## Crystals of space group Imm2: minimum optical phonon frequency and density from calculation

UPET calculations at the PET-OMAD-S level supplied the minimum optical phonon frequency and density of the 7 crystals of space group Imm2 collected here.

\begin{tabular}{lrr}
\hline
crystal & min. optical phonon at Γ (cm⁻¹) & density (g/cm³) \\
\hline
W4SiGe5 & -89 & 9.4 \\
Mg2CdWSe6 & -34 & 4.6 \\
In3Sb2P & 39 & 5.5 \\
Ga3Sb2P & 56 & 5.3 \\
Al3Sb2P & 63 & 3.8 \\
Si2SnC3 & 84 & 4.1 \\
Si2Ge & 97 & 3.4 \\
\hline
\end{tabular}

Where the density is higher, the minimum optical phonon frequency is usually lower. One pair that goes against it is In3Sb2P and Mg2CdWSe6. Although In3Sb2P has the higher density, 5.5 g/cm³ compared with 4.6 g/cm³, its minimum optical phonon frequency of 39 cm⁻¹ is higher than the -34 cm⁻¹ of Mg2CdWSe6. The highest minimum optical phonon frequency in the table belongs to Si2Ge, at 97 cm⁻¹, and the lowest minimum optical phonon frequency to W4SiGe5, at -89 cm⁻¹. Down a group, the minimum optical phonon frequency declines at each step in this series: Al3Sb2P 63 cm⁻¹, Ga3Sb2P 56 cm⁻¹, In3Sb2P 39 cm⁻¹.

Imaginary phonon frequencies appear in the table as negative numbers. Any such entry means the structure, as shown, is not stable.